Using CP2K 2026.2 with PBE, we calculated the effective hole mass and band gap of 15 crystals of space group Amm2. The table summarizes the values. The calculations do not establish that every crystal here can be made, and a few exist only on paper.

```
crystal	hole mass (mₑ)	band gap (eV)
Si5Ge3	0.15	0.40
Ge4Sn2TeSeS4	0.16	0.57
Ga4Au4TeSe6S	0.62	0.59
Ba2NbSbO6	0.46	0.73
MgCd3Se4	0.25	0.86
KHf2AlS5O	0.86	1.07
ScBi3Se2O4	0.67	1.14
CaTi2PbSeO5	0.59	1.17
Al4As3P	0.25	1.50
MgTa2SnO8	1.54	2.27
KYTi2O6	1.39	2.27
HfGeO3	0.86	2.55
Li5PS4Cl2	1.40	2.61
CaHf2SnO6	0.71	2.89
KLaZr2O6	1.42	3.22
```

Of the crystals in the table, KLaZr2O6 has the largest band gap, at 3.22 eV, and Si5Ge3 has the smallest, at 0.40 eV. The band gap and the effective hole mass mostly move in the same direction. A crystal with a larger band gap usually also has a larger effective hole mass. One exception: Al4As3P has a larger band gap than Ga4Au4TeSe6S (1.50 eV against 0.59 eV), while the effective hole mass of Al4As3P is smaller (0.25 mₑ against 0.62 mₑ). The same departure from the tendency is seen for CaHf2SnO6 relative to MgTa2SnO8. CaHf2SnO6 has a larger band gap, 2.89 eV as opposed to 2.27 eV. Its effective hole mass is nevertheless smaller, at 0.71 mₑ compared with 1.54 mₑ for MgTa2SnO8. Averaged over the 5 crystals that contain selenium, the band gap is 0.87 eV, compared with 1.95 eV for the rest.